The table below lists the maximum zone-centre phonon frequency without LO shift, volume per atom and density of 8 crystals of the CsCl type that contain magnesium. All values were calculated with PBE in Quantum ESPRESSO.

```
crystal,"max. phonon at Γ, no LO shift (cm⁻¹)",volume per atom (Å³),density (g/cm³)
MgRh,273,15.19,6.95
MgPd,235,16.11,6.74
MgAg,196,18.52,5.93
MgNi,273,14.14,4.87
LaMg,195,31.14,4.35
YMg,222,27.49,3.42
SrMg,164,36.68,2.53
LiMg,318,20.22,1.28
```

The largest volume per atom in the table is found for SrMg (36.68 Å³), and the smallest volume per atom for MgNi (14.14 Å³). In general, the maximum zone-centre phonon frequency without LO shift tends to be lower where the volume per atom is larger. This is a tendency, not a strict rule. An exception to this tendency is formed by LiMg and MgPd. The volume per atom of LiMg is larger (20.22 Å³ against 16.11 Å³), yet its maximum zone-centre phonon frequency without LO shift (318 cm⁻¹) is higher than that of MgPd (235 cm⁻¹).